# Films with (10-10) faces that contain phosphorus: surface energy and mean nearest-neighbour distance

For 11 films with (10-10) faces that contain phosphorus, I give the surface energy and mean nearest-neighbour distance below. These are calculated values, obtained with PET-MAD-S 1.6 as implemented in UPET.

```
crystal            crystal structure    film  surface energy (J/m²)  mean nearest-neighbour distance (Å)
HfMoP(10-10)                   P-62m  11.9 Å                    2.4                                2.548
In6SbAs2P3(10-10)               P31m  19.5 Å                    0.5                                2.582
InP(10-10)                  wurtzite   3.6 Å                    0.5                                2.484
B6As2PN3(10-10)                 P31m   8.9 Å                   -0.9                                1.642
MoP(10-10)                 NiAs type   8.3 Å                    1.7                                2.384
AlP(10-10)                  wurtzite  16.7 Å                    0.9                                2.338
BP(10-10)                   wurtzite  16.5 Å                    1.7                                1.933
Ca3Ag3AsP2(10-10)              P-62m  18.1 Å                    1.0                                2.738
Ga6Sb3AsP2(10-10)               P31m  18.7 Å                    0.5                                2.443
Al6As5P(10-10)                  P31m   6.0 Å                    0.8                                2.409
Ga3As2P(10-10)                P6_3mc   3.4 Å                    0.5                                2.352
```

There is no evident trend connecting the surface energy with the mean nearest-neighbour distance in these data. For surface energy, the range runs from -0.9 J/m² for B6As2PN3(10-10) up to 2.4 J/m² for HfMoP(10-10). The crystals that contain arsenic, 6 in number, average 0.4 J/m² in surface energy, while the rest average 1.4 J/m².